Computed formation energy and mean nearest-neighbour distance for crystals of space group P-3m1 that contain sulfur

The table lists the formation energy and mean nearest-neighbour distance of 10 crystals of space group P-3m1 that contain sulfur, as calculated with r2SCAN+D3(BJ) in VASP.

| crystal | formation energy (eV/atom) | mean nearest-neighbour distance (Å) |
|---|---|---|
| ReWS4 | -0.68 | 2.396 |
| W2SeS3 | -0.88 | 2.427 |
| TaWS4 | -1.10 | 2.435 |
| HfPtS4 | -1.20 | 2.459 |
| Ge3Se4S2 | -0.22 | 2.504 |
| As4SeS | -0.02 | 2.528 |
| TaSnS4 | -0.72 | 2.530 |
| HfSnS4 | -1.24 | 2.551 |
| ZrSn2S6 | -1.01 | 2.567 |
| In4Se3S | -0.68 | 2.614 |

No clear relation between the formation energy and the mean nearest-neighbour distance is seen in this table. As4SeS shows the highest formation energy of the table and HfSnS4 the lowest.